The table below lists the band gaps of 7 crystals of space group I-4, which I calculated with GLLB-SC in GPAW. Before these runs, the structures had already been relaxed with PBE. The mean atomic mass was derived from the formula rather than from the runs.

| crystal | mean atomic mass (u) | band gap (eV) |
|---|---|---|
| ZnCd2HgTe4 | 125 | 0.74 |
| MgCu2SnS4 | 50 | 1.38 |
| Si5GeN8 | 23 | 5.56 |
| Zn2SiSnN4 | 42 | 2.47 |
| ZnIn2Te4 | 115 | 1.50 |
| SiGe4SnN8 | 39 | 2.71 |
| ZrSi5N8 | 25 | 5.34 |

There was a general tendency for a higher mean atomic mass to go with a smaller band gap. One exception was ZnIn2Te4: its mean atomic mass was higher than that of MgCu2SnS4 (115 u against 50 u), yet its band gap was larger (1.50 eV against 1.38 eV). For the 4 crystals that contain silicon, the band gap averaged 4.02 eV, compared with 1.21 eV for the remaining ones.